Distance to the site's neighbours and change in volume per atom for a set of point defects in crystals that contain tungsten

Calculations with PET-OMAD-S, carried out in UPET 0.3.1, give the distance to the site's neighbours and change in volume per atom of the 17 point defects in crystals that contain tungsten listed below.

| crystal | crystal structure | defect | mean distance to neighbours (Å) | change in volume (%) |
|---|---|---|---|---|
| HfWO5 | Pm | 10% N, +2% biaxial strain in the (100) plane | 1.9125 | 0.33 |
| WO3 | P4/nmm | Nb-doped, −1% biaxial strain in the (001) plane, cell of 32 atoms | 1.9131 | 0.57 |
| TiWN2 | P-6m2 | 5.56% C | 2.1523 | 0.30 |
| W2MoN3 | P-62c | V-doped, cell of 36 atoms | 2.1533 | -0.85 |
| W3Mo2N5 | Cm | 11.1% Ta | 2.1854 | 0.40 |
| WMoN2 | P3m1 | O-doped, cell of 32 atoms | 2.2325 | 0.25 |
| WMoB4 | P-6m2 | 16.7% V | 2.2954 | -0.83 |
| WMo3N4 | P-6m2 | 6.25% S | 2.3080 | 2.81 |
| WMo3C4 | P6_3/mmc | S-doped, cell of 32 atoms | 2.3317 | 2.31 |
| W3Mo2Si10 | C2/m | 5% Al | 2.6286 | 0.54 |
| WMoSi4 | P2_1/m | Al-doped, cell of 24 atoms | 2.6333 | 0.66 |
| WSiGe | I4mm | 11.1% Ta | 2.6758 | 0.73 |
| WMo3 | Immm | 16.7% Ta | 2.7405 | 1.58 |
| Al5CuWMo | P4/mmm | Zn-doped, cell of 32 atoms | 2.7800 | -0.23 |
| NbAl6W | P4/mmm | 2.08% Zn | 2.7903 | 0.03 |
| Ti2Al9W | P4/mmm | Zr-doped, cell of 24 atoms | 2.8451 | 1.68 |
| AlW3C2 | P6_3/mmc | 25% Ga | 2.8798 | -0.06 |

No clear relation between distance to the site's neighbours and change in volume per atom appears in this table. WMoB4 with 16.7% V and S-doped WMo3C4 have nearly the same distance to the site's neighbours, 2.2954 Å and 2.3317 Å, but clearly different change in volume per atom, -0.83 % and 2.31 %.